The table below lists effective electron mass and band gap for 6 sheets that contain molybdenum, calculated with PBE+D3(BJ) in the unnamed plane-wave code.

```
crystal           form  electron mass (mₑ)  band gap (eV)
W2MoSeS5  single layer                0.42           1.79
CdMoTeO6      2 layers                1.11           3.13
Mo3Se2S4  single layer                0.53           1.71
MoSe2         2 layers                0.63           1.10
MoS2      single layer                0.47           1.78
NbReMoS6      3 layers                0.82           0.64
```

Within this set, the band gap gives no clear indication of the effective electron mass.